# Crystals of three elements compared by Young's modulus, density of states near the Fermi level and elastic constant C13

Below are 10 crystals of three elements with their Young's modulus, density of states near the Fermi level and elastic constant C13, all computed at the PBE level using VASP.

\begin{tabular}{lrrrr}
\hline
crystal & structure & Young's modulus (GPa) & DOS within 0.2 eV of the Fermi level (states/eV per atom) & C13 (GPa) \\
\hline
TiRu2Mo & P4/mmm & 272.5 & 0.78 & 193.5 \\
GaNi3Hg2 & P4/mmm & 91.8 & 0.55 & 112.5 \\
KNaAu2 & P4/mmm & 25.3 & 0.14 & 14.2 \\
Bi2TeO2 & I4/mmm & 83.6 & 0.05 & 42.0 \\
ZrVN2 & P4/mmm & 350.0 & 0.73 & 87.0 \\
TiTaSi2 & R-3m & 126.1 & 0.62 & 121.9 \\
Ni2CN & P4/mmm & 172.5 & 0.79 & 208.1 \\
SiGe2Sn & P-4m2 & 93.9 & 0.03 & 37.3 \\
Al5Ni3Cu2 & P4/mmm & 174.3 & 0.27 & 125.7 \\
Y2ZnPt & P4/mmm & 94.7 & 0.60 & 54.3 \\
\hline
\end{tabular}

Crystals with a higher Young's modulus tend to have a higher density of states near the Fermi level as well. ZrVN2 runs against this trend: its Young's modulus is higher than that of Ni2CN (350.0 GPa against 172.5 GPa), yet its density of states near the Fermi level, at 0.73 states/eV per atom, is lower than the 0.79 states/eV per atom of Ni2CN. Ni2CN and Al5Ni3Cu2 have nearly the same Young's modulus (172.5 GPa and 174.3 GPa) but clearly different densities of states near the Fermi level (0.79 states/eV per atom and 0.27 states/eV per atom). Of all entries, ZrVN2 has the highest Young's modulus, at 350.0 GPa, and KNaAu2 the lowest, at 25.3 GPa.